The table lists the Debye temperature and volume per atom of 10 crystals that contain phosphorus, which I calculated with MACE-MPA-0+D3(BJ) in MACE.

```
crystal,structure,elastic Debye temperature (K),volume per atom (Å³)
GaP3O9,Cc,559.0,12.180
Al4GaP5,Imm2,484.8,20.172
Al3AsP2O12,C2,449.7,13.294
Ca3Ag3As2P,P-62m,331.5,20.291
Ga2SbP,Pmc2_1,310.5,24.218
Al2Ga5InSb2P6,Pm,300.4,22.607
ZnSnAsP,Cc,281.2,23.847
In4As2PN,I-4,249.2,23.752
In6SbAs4P,Cm,217.1,29.041
AlGaP2Se8,C2,198.4,25.406
```

In general, where the Debye temperature is higher, the volume per atom tends to be smaller. Compared with In4As2PN, Ga2SbP has a higher Debye temperature (310.5 K against 249.2 K) and still a volume per atom that is larger (24.218 Å³ against 23.752 Å³). The largest volume per atom I found is that of In6SbAs4P (29.041 Å³). The smallest volume per atom is that of GaP3O9 (12.180 Å³).